Lattice parameter a, density and band gap of crystals of space group P-4m2

For 11 crystals of space group P-4m2, the table gives the lattice parameter a, density and band gap as calculated with SCAN in GPAW. We take the mean atomic mass from the formula, not from the calculations.

```
crystal     a (Å)  density (g/cm³)  mean atomic mass (u)  band gap (eV)
Mg2Cu2SnSb   4.33            5.977                 69.36          0.000
B2SbAs       3.54            5.763                 54.58          1.034
In2SbAs      4.45            5.665                106.58          0.000
In2SbP       4.38            5.336                 95.59          0.000
Al2BiAs      4.23            5.191                 84.47          0.475
GaAlSb2      4.34            4.910                 85.06          0.575
Ga2AsP       3.94            4.709                 61.34          1.427
NaTiCuN2     3.54            3.920                 32.48          1.306
KTiCuN2      3.57            3.770                 35.70          1.214
Al2AsP       3.94            3.070                 39.96          1.557
Si3C         3.43            2.718                 24.07          0.000
```

Of all crystals in the table, In2SbAs has the largest lattice parameter a (4.45 Å) and Si3C the smallest (3.43 Å). Most crystals that have a larger lattice parameter a also show a higher mean atomic mass. The tendency does not hold for KTiCuN2 and B2SbAs. With 3.57 Å against 3.54 Å, KTiCuN2 has the larger lattice parameter a, yet its mean atomic mass (35.70 u) is lower than that of B2SbAs (54.58 u). Averaging the lattice parameter a gives 4.21 Å over the 5 crystals that contain antimony and 3.77 Å over the others.